# Computed mean nearest-neighbour distance and band gap, sheets that contain sulfur

I used CP2K with PBEsol to calculate the mean nearest-neighbour distance and band gap of the 15 sheets that contain sulfur in this table.

| crystal | mean nearest-neighbour distance (Å) | band gap (eV) |
|---|---|---|
| HfPtTe2S2 | 2.532 | 0.00 |
| InAsTe2S | 2.770 | 0.00 |
| InSbTe2S | 2.858 | 0.44 |
| W2MoS6 | 2.399 | 1.86 |
| GeSnSe2S2 | 2.537 | 0.40 |
| NbMoSeS3 | 2.444 | 0.00 |
| Sn2Se3S | 2.692 | 0.66 |
| Re2SeS3 | 2.402 | 0.00 |
| TaWMoS6 | 2.406 | 0.00 |
| WMoTe2S2 | 2.503 | 1.22 |
| Sn3Se4S2 | 2.674 | 0.91 |
| MoTeS | 2.527 | 1.01 |
| HfTaTeSeS2 | 2.555 | 0.00 |
| TaMoSe2S2 | 2.460 | 0.00 |
| Mo2Te2SeS | 2.542 | 1.16 |

I see no clear relation between mean nearest-neighbour distance and band gap in this table. Taking only the 3 crystals that contain tungsten, I get a mean band gap of 1.03 eV, against 0.38 eV for all other entries.